The table below collects the density of states near the Fermi level, change in volume per atom and distance to the site's neighbours of 12 point defects in crystals that contain niobium, all of which were calculated at the PBEsol level with VASP.

| crystal | crystal structure | defect | DOS within 0.4 eV of the Fermi level (states/eV per atom) | change in volume (%) | mean distance to neighbours (Å) |
|---|---|---|---|---|---|
| NbN | WC type | 5.56% S | 0.114 | 2.402 | 2.33 |
| Ti2NbN3 | Immm | 25% W, −2% biaxial strain in the (010) plane | 0.381 | 1.774 | 2.14 |
| Nb4SiC3 | P6_3/mmc | 16.7% Sb | 0.428 | 1.353 | 2.81 |
| TaNbN | Cm | 11.1% Sn | 0.388 | 1.300 | 2.38 |
| Zr2NbCN2 | Imm2 | 25% O | 0.386 | 0.687 | 2.36 |
| Ta3Nb2C5 | C2/m | 11.1% Hf | 0.328 | 0.643 | 2.25 |
| Nb2CrCo3 | P6_3/mmc | 16.7% Zn | 1.256 | 0.370 | 2.42 |
| NbCo2 | cubic Laves | Ti-doped, cell of 24 atoms | 1.490 | −0.518 | 2.77 |
| Hf3Nb2Al3 | P6_3/mcm | Mo-doped, cell of 32 atoms | 0.698 | −0.579 | 2.70 |
| Hf3Ta2NbC6 | Pmm2 | 16.7% N | 0.287 | −0.852 | 2.25 |
| Zr3Hf2NbN6 | P3m1 | 16.7% Ta | 0.280 | −1.040 | 2.22 |
| Nb3AsP2 | Cm | 25% C | 0.312 | −2.962 | 2.39 |

NbN with 5.56% S has the lowest density of states near the Fermi level in the table, 0.114 states/eV per atom, whereas that of Ti-doped NbCo2, 1.490 states/eV per atom, is the highest. The data suggest that the density of states near the Fermi level is generally higher in crystals whose distance to the site's neighbours is larger.

One departure from the trend concerns NbN with 5.56% S and Ti2NbN3 with 25% W. Although the distance to the site's neighbours of NbN with 5.56% S is larger, at 2.33 Å compared with 2.14 Å, its density of states near the Fermi level is lower, 0.114 states/eV per atom against 0.381 states/eV per atom. Those 5 crystals in the table that contain nitrogen show a mean density of states near the Fermi level of 0.310 states/eV per atom, the rest one of 0.686 states/eV per atom.